## Calculated formation energy and mean nearest-neighbour distance of crystals of space group Amm2

For 10 crystals of space group Amm2, the formation energy and mean nearest-neighbour distance were calculated with PBEsol using the unnamed code, and the results are collected in the table below.

```
crystal      formation energy (eV/atom)  mean nearest-neighbour distance (Å)
Mg14GaW                          0.1395                                2.985
Ni5AgAu7Sb3                      0.0897                                2.653
Mg14VGa                          0.0703                                3.035
LiMg14Ga                        -0.0279                                3.056
Fe3Co5Pt8                       -0.1184                                2.632
Ga4SbAs3                        -0.2312                                2.473
AgGaS2                          -0.2750                                2.432
Nb6BC3                          -0.3642                                2.278
Ti3VMn4B4                       -0.5087                                2.153
ZrTi2TaSi8                      -0.6159                                2.510
```

The highest formation energy in the table belongs to Mg14GaW, at 0.1395 eV/atom, while the lowest is that of ZrTi2TaSi8, at -0.6159 eV/atom. As a general tendency, rather than a rule, the crystals with a higher formation energy are also those with a larger mean nearest-neighbour distance. The tendency does not hold for Mg14GaW and LiMg14Ga. The formation energy is 0.1395 eV/atom for Mg14GaW and -0.0279 eV/atom for LiMg14Ga, but the mean nearest-neighbour distance of Mg14GaW, 2.985 Å, is smaller than the 3.056 Å of LiMg14Ga. A mean formation energy of 0.0606 eV/atom is found for the 3 crystals that contain magnesium, compared with -0.2891 eV/atom for the rest of the table.